All entries are calculated values: the substitution energy and gap between filled and empty levels of 8 boron-doped crystals that contain nitrogen, computed with PBE using Quantum ESPRESSO.

\begin{tabular}{lrrrr}
\hline
crystal & crystal structure & defect & substitution energy (eV) & gap between filled and empty levels (eV) \\
\hline
Si3N4 & Fd-3m & B-doped, cell of 28 atoms & 3.31 & 0.000 \\
Si2N2O & Cmc2\_1 & B-doped, cell of 30 atoms & 3.00 & 0.044 \\
Si3Ge3N8 & R3 & B-doped, cell of 28 atoms & 2.72 & 0.000 \\
Si3GeSn2N8 & Imm2 & B-doped, cell of 28 atoms & 2.52 & 0.000 \\
Si5GeN8 & I-4 & B-doped, cell of 28 atoms & 2.47 & 0.000 \\
GaInN2 & P3m1 & B-doped, cell of 36 atoms & 1.33 & 0.242 \\
Al2GaN3 & R3 & B-doped, cell of 48 atoms & 0.20 & 3.279 \\
GaAlN2 & P3m1 & B-doped, cell of 36 atoms & 0.13 & 2.789 \\
\hline
\end{tabular}

Among the entries, 5 crystals contain silicon. Their mean gap between filled and empty levels is 0.009 eV, against 2.103 eV for the rest of the table. A larger gap between filled and empty levels is, for most entries, accompanied by a lower substitution energy. Compared with B-doped Si5GeN8, B-doped Si2N2O combines a larger gap between filled and empty levels (0.044 eV versus 0.000 eV) with a higher substitution energy (3.00 eV versus 2.47 eV), contrary to the tendency stated above.